The table below holds calculated values of density of states near the Fermi level and lattice parameter a for 8 crystals with the cubic perovskite structure. All of them come from PBEsol runs in CP2K 2026.2.

| crystal | DOS within 0.2 eV of the Fermi level (states/eV per atom) | a (Å) |
|---|---|---|
| LiWO3 | 0.191 | 3.85 |
| MoPbO3 | 0.411 | 4.01 |
| TaClF3 | 0.341 | 4.02 |
| SrPbO3 | 0.309 | 4.30 |
| CsTlF3 | 0.191 | 4.72 |
| NaHgBr3 | 0.162 | 5.51 |
| KHgBr3 | 0.167 | 5.54 |
| RbHgBr3 | 0.168 | 5.55 |

- The density of states near the Fermi level peaks at 0.411 states/eV per atom for MoPbO3 and bottoms out at 0.162 states/eV per atom for NaHgBr3.
- A higher density of states near the Fermi level tends to go with a smaller lattice parameter a.
- TaClF3 and LiWO3 go against this tendency: TaClF3 has the higher density of states near the Fermi level (0.341 states/eV per atom against 0.191 states/eV per atom), yet its lattice parameter a is larger (4.02 Å against 3.85 Å).
- NaHgBr3 0.162 states/eV per atom, KHgBr3 0.167 states/eV per atom, RbHgBr3 0.168 states/eV per atom: each step moves one element down its group, and each step raises the density of states near the Fermi level.
- Of the crystals, 3 contain bromine. Their mean density of states near the Fermi level is 0.166 states/eV per atom, compared with 0.289 states/eV per atom for the rest.